Calculated values of minimum direct gaps for 13 crystals of space group C2 are collected in the table. The calculations used r2SCAN in VASP 6.6.1. The column of mean atomic mass follows from the formula alone.

```
crystal        minimum direct gap (eV)  mean atomic mass (u)
Si11C                              0.6                 26.75
YSc6GaN8                           0.7                 33.78
YInSi2O7                           4.4                 33.81
SnSiO4                             3.7                 35.13
TiWO5                              2.6                 44.53
ZrSnO4                             3.3                 45.66
Si5Ge7                             1.2                 54.07
KAgSb2S4                           1.2                 64.84
ScAlCdTe2S2                        2.2                 71.95
SnSeS                              0.9                 76.58
Cd6TeS5                            1.3                 80.20
Lu4S5O                             2.9                 87.62
Mg2Cd2HgTeSe4                      1.4                 91.75
```

The mean atomic mass does not follow the minimum direct gap in any clear way across these crystals.